### A table of minimum direct gaps for crystals that contain indium

We calculated the minimum direct gaps of 8 crystals that contain indium with PBE, using VASP, and collected the results in the table. The structures used here come from an earlier relaxation with PBEsol, a different method. The formula alone determines the mean atomic mass, so that column is not a result of the calculations. Calculations like these do not tell us whether all of these crystals can be made. Some of them exist only on paper.

```
crystal,structure,mean atomic mass (u),minimum direct gap (eV)
In2Se3,P6_1,93,1.1
GaIn3P4,R3m,67,0.6
NaLiIn4Ag2S8,C2,60,1.2
Ca2In2O5,Ima2,43,1.1
Ca2In2O5,Pmm2,43,1.4
Al2GaInN4,P4/mmm,37,2.4
InNi2PO6,R3,36,1.2
Sc3AlInN5,Cm,35,1.5
```

Crystals with a larger minimum direct gap mostly have a lower mean atomic mass. An exception is NaLiIn4Ag2S8: its minimum direct gap is larger than that of Ca2In2O5 (Ima2) (1.2 eV against 1.1 eV), yet its mean atomic mass is higher (60 u against 43 u). Start with the extremes: the minimum direct gap is largest for Al2GaInN4, at 2.4 eV, and smallest for GaIn3P4, at 0.6 eV.